Consider 10 crystals that contain gold. For each of them, effective electron mass and Debye temperature were calculated with r2SCAN, using the unnamed plane-wave code, and the results are collected in the table.

| crystal | electron mass (mₑ) | elastic Debye temperature (K) |
|---|---|---|
| Rb2CuAuO2 (C2/m) | 0.96 | 140.2 |
| NaAuO (Cmme) | 0.89 | 122.8 |
| Y2Au2SO3 (Pm) | 0.73 | 202.4 |
| ScAuGe (half-Heusler) | 0.64 | 282.2 |
| ScAuO2 (R-3m) | 0.63 | 324.4 |
| Sc4Au4Ge3Sn (P-43m) | 0.61 | 282.4 |
| In2Au2SeS3 (C2) | 0.51 | 153.8 |
| Tl2CuAuO2 (C2/m) | 0.48 | 90.7 |
| AlGaAu2O4 (R-3m) | 0.46 | 386.1 |
| Au2BrCl (I4_1md) | 0.38 | 60.0 |

Comparing effective electron mass with Debye temperature row by row, no consistent pattern appears. At the top of the range stands Rb2CuAuO2, with an effective electron mass of 0.96 mₑ. At the bottom stands Au2BrCl, with 0.38 mₑ.